The following table covers 11 crystals that contain scandium. It shows their calculated formation energy and density of states near the Fermi level, obtained with r2SCAN+rVV10 in the unnamed plane-wave code.

```
crystal,structure,formation energy (eV/atom),DOS within 0.2 eV of the Fermi level (states/eV per atom)
MgSc2N,P6_3/mmc,-1.1100,0.9
ScZnNi,Cmcm,-0.4877,0.6
ScZnPd,Cmcm,-0.7451,0.6
ScZnPt,Cmcm,-1.0092,0.5
ScRu2BiO6,R3,-1.6983,0.4
Sc2BC2,I4/mmm,-0.7679,0.3
Sc2PC2,I4/mmm,-0.6097,0.3
ScBP2,P-3m1,-0.5017,0.2
Sc2GeTe4,R3m,-0.9923,0.2
ScInGeS,P3m1,-0.8499,0.2
ScB3N4,Imm2,-0.6118,0.1
```

Put the formation energy column next to the density of states near the Fermi level column and no pattern appears. In this set there is no clear link between them. It helps to look at a subset. Among the crystals, 3 contain boron. Their mean density of states near the Fermi level is 0.2 states/eV per atom, against 0.5 states/eV per atom for the remaining ones.